**Table of density, lattice parameter a and band gap for crystals of space group I-42d**

The following table holds calculated density, lattice parameter a and band gap for 18 crystals of space group I-42d. We run all calculations with SCAN+rVV10 in VASP 6.6.1.

| crystal | density (g/cm³) | a (Å) | band gap (eV) |
|---|---|---|---|
| SiO2 | 2.271 | 4.9057 | 6.47 |
| SiS2 | 2.358 | 5.4680 | 3.35 |
| Al2CO | 3.075 | 4.3979 | 2.25 |
| BeSnP2 | 3.998 | 5.3926 | 1.12 |
| CdSiP2 | 4.013 | 5.6598 | 1.57 |
| SiSnP2 | 4.035 | 6.5416 | 0.00 |
| GaCuS2 | 4.473 | 5.2931 | 1.21 |
| CdGeP2 | 4.622 | 5.7282 | 1.18 |
| AgGaS2 | 4.742 | 5.7170 | 1.45 |
| GeSe2 | 4.763 | 5.7402 | 1.71 |
| Be2TeSe | 4.765 | 5.3924 | 2.50 |
| SiPbP2 | 5.533 | 6.6619 | 0.00 |
| CdSnAs2 | 5.648 | 6.1127 | 0.00 |
| Cd2TeSe | 5.728 | 6.2819 | 0.91 |
| GaAgTe2 | 6.018 | 6.2833 | 0.48 |
| GaAgO2 | 6.496 | 5.0897 | 0.25 |
| CdPbAs2 | 6.653 | 6.1720 | 0.00 |
| Hg2TeSe | 8.076 | 6.3009 | 0.00 |

In most cases, a larger band gap goes together with a smaller lattice parameter a. One departure is seen for GeSe2, whose band gap of 1.71 eV is larger than the 0.25 eV of GaAgO2, while its lattice parameter a of 5.7402 Å is larger than the 5.0897 Å of GaAgO2. Averaging the lattice parameter a gives 4.7978 Å over the 3 crystals that contain oxygen and 5.9164 Å over the others. The table places SiPbP2 at one end of the lattice parameter a range, with 6.6619 Å, and Al2CO at the other, with 4.3979 Å.